# Table: electronic permittivity and minimum direct gap for crystals of three elements

We calculate electronic permittivity and minimum direct gap for 8 crystals of three elements with r2SCAN+D3(BJ), using the unnamed plane-wave code, and list them below. A prior relaxation with PBE+D3(BJ) supplies the structures used here. Mean atomic masses come from the chemical formulas, not from the calculations.

```
crystal         electronic relative permittivity  minimum direct gap (eV)  mean atomic mass (u)
Sn2SeS3 (P3m1)                               8.0                    1.353                 68.76
SnSeS (P3m1)                                 8.9                    1.632                 76.58
WMoS4 (P-6m2)                               11.8                    1.648                 68.01
Sc2H3Br3 (R32)                               5.9                    2.464                 41.58
Sc2I3Br3 (R3)                                4.5                    2.675                 88.79
HfNCl (R-3m)                                 4.9                    2.889                 75.98
Sc2Br3F3 (R3)                                3.1                    3.560                 48.33
Sc2Br3Cl3 (R3)                               3.6                    3.670                 54.50
```

- Crystals with a higher electronic permittivity tend to have a smaller minimum direct gap.
- Exceptions exist, among them WMoS4 and Sn2SeS3. The electronic permittivity of WMoS4 is higher (11.8 versus 8.0), while its minimum direct gap is larger (1.648 eV versus 1.353 eV).
- Of the crystals listed, 3 contain sulfur. Their mean electronic permittivity is 9.6, that of the others 4.4.
- The electronic permittivity ranges from 3.1 for Sc2Br3F3 to 11.8 for WMoS4.